A table of maximum gap near the Fermi level and maximum atomic spin moment for point defects in crystals that contain silicon

Here we look at 17 point defects in crystals that contain silicon. For each one, the table gives the maximum gap near the Fermi level and maximum atomic spin moment, calculated with RPBE using SIESTA. The atomic positions and cell shapes come from an earlier relaxation with PBE.

| crystal | crystal structure | defect | max. gap near the Fermi level (eV) | max. spin moment of an atom (μB) |
|---|---|---|---|---|
| TiSiO4 | P2 | Ti vacancy (site 2 of 2), cell of 35 atoms | 2.6 | 1.0 |
| Sc2Si2O7 | C2/m | Ti-doped, cell of 55 atoms | 3.2 | 0.9 |
| Si2GeN4 | Pm | Si vacancy (site 2 of 4), cell of 27 atoms | 2.6 | 0.9 |
| HfSi2SnO8 | I-4m2 | Si vacancy (site 2 of 2), cell of 35 atoms | 1.6 | 0.8 |
| Si3Ge3N8 | R3 | Si vacancy, cell of 27 atoms | 1.9 | 0.7 |
| SiSnC2 | P3m1 | C interstitial, cell of 37 atoms | 0.3 | 0.7 |
| LuTaSi2O8 | I-4 | Si vacancy (site 1 of 2), cell of 23 atoms | 2.9 | 0.7 |
| HfSiGe2O8 | P2 | Ge vacancy (site 1 of 2), cell of 23 atoms | 3.1 | 0.6 |
| SiGeO4 | P2_12_12 | Ge vacancy, cell of 23 atoms | 2.7 | 0.5 |
| BaSiN2 | Cmce | C-doped, cell of 32 atoms | 2.2 | 0.5 |
| Mg4SiSnO8 | P2/m | Mg vacancy (5-fold site), cell of 27 atoms | 3.0 | 0.5 |
| Si3N4 | P31c | Si vacancy (site 2 of 2), cell of 27 atoms | 2.9 | 0.4 |
| LuScSi2O7 | C2 | F-doped, cell of 33 atoms | 4.7 | 0.4 |
| Si5GeN8 | I-4 | N interstitial, cell of 29 atoms | 1.3 | 0.4 |
| HfSiC2 | R3m | Si vacancy, cell of 27 atoms | 0.6 | 0.3 |
| ZrHfSi2O8 | I-4m2 | Bi-doped, cell of 36 atoms | 2.7 | 0.3 |
| SiGeN2O | Cm | 25% Bi | 2.4 | 0.3 |

The maximum gap near the Fermi level and the maximum atomic spin moment show no clear connection in these results. The maximum gap near the Fermi level spans a range from 0.3 eV for the C interstitial in SiSnC2 up to 4.7 eV for F-doped LuScSi2O7. These are the smallest and largest values in the table.